### Calculated energy above the bulk, electron affinity and band gap of sheets that contain tin

For 8 sheets that contain tin, the energy above the bulk, electron affinity and band gap below were calculated with rVV10 in VASP 6.6.1.

```
crystal             form  energy above the bulk (J/m²)  electron affinity (eV)  band gap (eV)
PtSnSe4         4 layers                          0.48                   5.072          0.266
GeSnSb4Se8  single layer                          0.41                   5.045          0.409
SnSb2Te4    single layer                          0.45                   4.482          0.633
SnS             2 layers                          0.58                   3.487          1.226
SnS2        single layer                          0.36                   5.480          1.429
GeSnI2Br2       3 layers                          0.27                   4.449          1.583
SnO             4 layers                          0.41                   3.386          1.679
GeSnF4          2 layers                          0.51                   2.638          3.790
```

As a tendency, the band gap is smaller where the electron affinity is larger. SnS2 breaks this tendency: its electron affinity is larger than that of GeSnSb4Se8 (5.480 eV against 5.045 eV), yet its band gap is larger (1.429 eV against 0.409 eV). The largest electron affinity belongs to SnS2, at 5.480 eV, and the smallest electron affinity to GeSnF4, at 2.638 eV.